Computed mean nearest-neighbour distance and formation energy for crystals of space group P6_3/mmc

The table gives the mean nearest-neighbour distance and formation energy calculated for 14 crystals of space group P6_3/mmc. The calculations were performed with UPET at the PET-OMat-S level. The mean atomic mass was obtained from the formula and not from the calculations.

| crystal | mean nearest-neighbour distance (Å) | mean atomic mass (u) | formation energy (eV/atom) |
|---|---|---|---|
| TiC | 2.089 | 30 | −0.631 |
| AlP | 2.369 | 29 | −0.357 |
| NiPdSi | 2.426 | 64 | −0.503 |
| TiMn2 | 2.471 | 53 | −0.321 |
| Nb2FeCo3 | 2.508 | 70 | −0.150 |
| CdCuP | 2.514 | 69 | 0.035 |
| InCu2 | 2.610 | 81 | 0.085 |
| MnCoPb | 2.644 | 107 | 0.373 |
| CeAl3NiPd | 2.673 | 64 | −0.695 |
| Ru3Mo | 2.686 | 100 | −0.060 |
| ScRu2 | 2.688 | 82 | −0.365 |
| LaZnSi | 2.720 | 77 | −0.652 |
| ScTe | 2.927 | 86 | −1.151 |
| LaCuPb | 2.939 | 137 | −0.414 |

On the whole, crystals with a larger mean nearest-neighbour distance are found to have a higher mean atomic mass. An exception is found for LaZnSi and MnCoPb. The mean nearest-neighbour distance of LaZnSi is larger (2.720 Å against 2.644 Å), yet its mean atomic mass is lower (77 u against 107 u).

A further exception is found for CeAl3NiPd and Nb2FeCo3. Although the mean nearest-neighbour distance of CeAl3NiPd is larger (2.673 Å against 2.508 Å), its mean atomic mass is lower (64 u against 70 u). The smallest mean nearest-neighbour distance is obtained for TiC, with 2.089 Å, and the largest for LaCuPb, with 2.939 Å.